# Calculated formation energy and density for a set of crystals of space group Cm that contain phosphorus

Here are the calculated formation energy and density for 16 crystals of space group Cm that contain phosphorus, obtained with PBE+D4 in CP2K.

| crystal | formation energy (eV/atom) | density (g/cm³) |
|---|---|---|
| Li3PSeS3 | −0.945 | 2.38 |
| AlGa7As7P | −0.325 | 4.92 |
| AlGa3As2P2 | −0.411 | 4.32 |
| Al3Ga2InP6 | −0.461 | 3.42 |
| Al6Sb2As3P | −0.327 | 3.76 |
| Li3PSe3S | −0.789 | 3.10 |
| Al3Ga4P3N4 | −0.632 | 4.19 |
| Ga7SbAs7P | −0.188 | 5.22 |
| Al3Ga2InAs2P4 | −0.413 | 3.83 |
| Al2AsP | −0.510 | 3.09 |
| Ga7InAs7P | −0.280 | 5.16 |
| In3SbAsP | −0.126 | 5.33 |
| Ga5In2Sb5P2 | −0.110 | 5.35 |
| Al3Ga3PN5 | −0.838 | 4.40 |
| Ga3SbAsP | −0.250 | 5.09 |
| Al3SbAsP | −0.343 | 3.59 |

In most cases, the crystal with the higher density also has the higher formation energy. Not every pair follows the tendency. Al3Ga3PN5 has a higher density than Al3SbAsP (4.40 g/cm³ against 3.59 g/cm³), yet its formation energy of −0.838 eV/atom is lower than the −0.343 eV/atom of Al3SbAsP. The density of AlGa3As2P2 is 4.32 g/cm³, that of Al3Ga3PN5 4.40 g/cm³, almost equal. Their formation energies differ clearly, −0.411 eV/atom against −0.838 eV/atom. Ga5In2Sb5P2 has the highest density in the table (5.35 g/cm³). The lowest density belongs to Li3PSeS3 (2.38 g/cm³). Down one group, with the rest of the formula fixed, the density rises at each step: Al3SbAsP 3.59 g/cm³, Ga3SbAsP 5.09 g/cm³, In3SbAsP 5.33 g/cm³.